Computed distance to the site's neighbours and change in volume per atom of point defects in crystals that contain silicon

Calculations with PET-OMat-S, performed in UPET 0.3.1, yield the distance to the site's neighbours and change in volume per atom of the 9 point defects in crystals that contain silicon listed below.

| crystal | crystal structure | defect | mean distance to neighbours (Å) | change in volume (%) |
|---|---|---|---|---|
| NiPdSi2 | Pmn2_1 | Ag-doped, cell of 32 atoms | 2.654 | 0.835 |
| AlMo6Si | Pm-3 | As-doped, cell of 32 atoms | 2.778 | 0.380 |
| LaRu3Si2 | P6/mmm | 25% Sb | 2.615 | 4.215 |
| CaPtSi3 | I4mm | Ba-doped, cell of 25 atoms | 3.329 | 2.249 |
| Si4GeC3 | P-43m | As-doped, cell of 32 atoms | 2.242 | −0.425 |
| BeSiAs2 | I-42d | Se-doped, cell of 32 atoms | 2.398 | 0.279 |
| NiSi2 | fluorite | 6.25% Co | 2.325 | −0.511 |
| BaSi2 | Pnma | 3.12% F | 2.613 | −0.335 |
| NiSi | P2_13 | 6.25% Ga | 2.489 | 0.573 |

The change in volume per atom and the distance to the site's neighbours tend to rise together across the table. The tendency does not hold for LaRu3Si2 with 25% Sb and As-doped AlMo6Si. With a change in volume per atom of 4.215 %, LaRu3Si2 with 25% Sb exceeds As-doped AlMo6Si (0.380 %), but the distance to the site's neighbours of LaRu3Si2 with 25% Sb, 2.615 Å, is smaller than that of As-doped AlMo6Si, 2.778 Å. Of all crystals listed, Ba-doped CaPtSi3 has the largest distance to the site's neighbours (3.329 Å) and As-doped Si4GeC3 the smallest (2.242 Å).